Calculations with r2SCAN+D3(BJ) in the unnamed code provided the electron affinity, energy above the bulk and minimum direct gap of the 14 single layers in the table.

| crystal | electron affinity (eV) | energy above the bulk (J/m²) | minimum direct gap (eV) |
|---|---|---|---|
| HfTiSe4 | 5.386 | 0.4 | 0.187 |
| Sb4Se3S3 | 4.907 | 0.3 | 0.961 |
| Al2Si4O11 | 2.102 | 0.3 | 5.166 |
| Au2SO4 | 3.870 | 0.3 | 2.503 |
| CaHBr | 2.421 | 0.3 | 4.704 |
| Hf3Se5S | 4.915 | 0.3 | 1.204 |
| InSbS | 3.392 | 0.3 | 2.178 |
| AlHO2 | 0.863 | 1.0 | 5.076 |
| HfSe2 | 4.913 | 0.3 | 1.814 |
| Bi2Se3 | 4.306 | 0.5 | 1.540 |
| Zr2TiSnN4Cl4 | 5.056 | 0.2 | 1.788 |
| Hf2TiSe4S2 | 5.403 | 0.4 | 0.470 |
| BiSe2 | 4.126 | 0.4 | 1.671 |
| LiHO | 0.718 | 0.4 | 4.727 |

With some exceptions, the crystals with a larger electron affinity are those with a smaller minimum direct gap. One deviation concerns Zr2TiSnN4Cl4 and Sb4Se3S3: with 5.056 eV against 4.907 eV, Zr2TiSnN4Cl4 has the larger electron affinity, yet its minimum direct gap, 1.788 eV, is larger than the 0.961 eV of Sb4Se3S3.